**Calculated band gaps of crystals that contain oxygen**

I've put the band gaps of 11 crystals that contain oxygen into the table below. The figures come from PBE calculations run in CP2K 2026.2. The structures had already been relaxed with LDA before any of these calculations. The mean atomic mass isn't a calculated result, of course: it follows directly from the formula.

| crystal | structure | band gap (eV) | mean atomic mass (u) |
|---|---|---|---|
| ZrHfSiGeO8 | I-4m2 | 5.14 | 42 |
| Hf2TiSiO8 | I-4m2 | 3.88 | 47 |
| ZrHfO4 | P2_1/c | 3.75 | 56 |
| ZrSiO4 | I4_1md | 3.01 | 31 |
| TiO2 | P4_2/nmc | 2.43 | 27 |
| ZrHfPb2O6 | P4/mmm | 2.42 | 78 |
| ZrWO5 | Cc | 2.24 | 51 |
| HfTiPb2O6 | P4/mmm | 1.51 | 74 |
| Ta2VPO10 | Pm | 0.17 | 43 |
| ReSeO6 | P6/mmm | 0.00 | 45 |
| TiWO4 | I-4m2 | 0.00 | 49 |

As far as this table goes, knowing the mean atomic mass of a crystal tells you little about its band gap. Split the table into the 3 crystals that contain silicon and the rest, and the mean band gap is 4.01 eV in the first group and 1.56 eV in the second.